Calculated gap between filled and empty levels and maximum atomic spin moment of point defects in crystals that contain lithium

The gap between filled and empty levels and maximum atomic spin moment shown here for 9 point defects in crystals that contain lithium are calculated values. VASP was used, with r2SCAN+rVV10 as the method. Prior to these calculations, the structures were relaxed with r2SCAN.

```
crystal     crystal structure                        defect  gap between filled and empty levels (eV)  max. spin moment of an atom (μB)
LiBr                 wurtzite  Li vacancy, cell of 35 atoms                                     0.000                             0.147
Li14P2N6O3                P-3   N vacancy, cell of 24 atoms                                     0.557                             0.066
LiIO3                    P6_3    Cd-doped, cell of 30 atoms                                     0.000                             0.057
RbLiSe                 P4/nmm    Pt-doped, cell of 24 atoms                                     0.278                             0.559
Li3ClO                  Pm-3m     N-doped, cell of 40 atoms                                     0.000                             0.560
Li6PBrO5                F-43m   P vacancy, cell of 51 atoms                                     0.000                             1.032
Li3TaO4                 I-43m    Zn-doped, cell of 32 atoms                                     0.576                             0.410
Li2MnN2                 P-3m1                       4.17% C                                     0.265                             2.967
LiNbO3                    R3c    Ga-doped, cell of 40 atoms                                     0.738                             0.509
```

In this table, maximum atomic spin moment and gap between filled and empty levels do not appear to be related in any clear way.